For this table we took 10 crystals of four elements and ran SCAN calculations in VASP to get their band gaps. Before any of this, the crystal structures had been relaxed with PBEsol. The mean atomic mass column came from the formulas, not from the calculations.

| crystal | band gap (eV) | mean atomic mass (u) |
|---|---|---|
| In4CuAuSn4 (C2) | 0.0 | 119.5 |
| K2TlSbBr6 (Fm-3m) | 0.9 | 88.4 |
| KNaLi2Te2 (Pccm) | 3.0 | 55.2 |
| AlGa3AsP3 (R3m) | 1.6 | 50.5 |
| TaNbGeO6 (P4_2nm) | 1.1 | 49.2 |
| Si2GeSnC2 (Cm) | 0.0 | 45.3 |
| Al2Ga2AsN3 (Pm) | 0.0 | 38.8 |
| Ti2MnSnO6 (R3) | 1.5 | 36.5 |
| Al3AsPN (Imm2) | 0.8 | 33.5 |
| NaLi3V4O12 (C2) | 3.4 | 22.0 |

When we split the table, the 3 crystals that contain oxygen averaged a band gap of 2.0 eV and the rest one of 0.9 eV. Between mean atomic mass and band gap we found no clear relation in this table.